# Results for crystals of space group P6_3/mmc: Poisson's ratio, volume per atom and shear modulus

For 6 crystals of space group P6_3/mmc, the Poisson's ratio, volume per atom and shear modulus were calculated with LDA, using SIESTA, and are collected in the following table.

| crystal | Poisson's ratio | volume per atom (Å³) | shear modulus (GPa) |
|---|---|---|---|
| NaTaO2 | 0.2169 | 10.447 | 127.72 |
| WSe2 | 0.1965 | 19.804 | 48.50 |
| InCuO2 | 0.3976 | 13.303 | 31.53 |
| RuSe2 | 0.3666 | 19.207 | 18.77 |
| Na3P | 0.2497 | 21.960 | 17.76 |
| HfSe2 | 0.3303 | 23.529 | 17.73 |

Of all crystals listed, HfSe2 has the largest volume per atom, at 23.529 Å³, and NaTaO2 the smallest, at 10.447 Å³. A tendency can be seen for the shear modulus to be lower where the volume per atom is larger. An exception is seen with WSe2 and InCuO2: WSe2 has the larger volume per atom (19.804 Å³ against 13.303 Å³), yet its shear modulus (48.50 GPa) is higher than that of InCuO2 (31.53 GPa). For the 3 crystals that contain selenium, the mean volume per atom is 20.847 Å³. For the remaining ones, it is 15.237 Å³.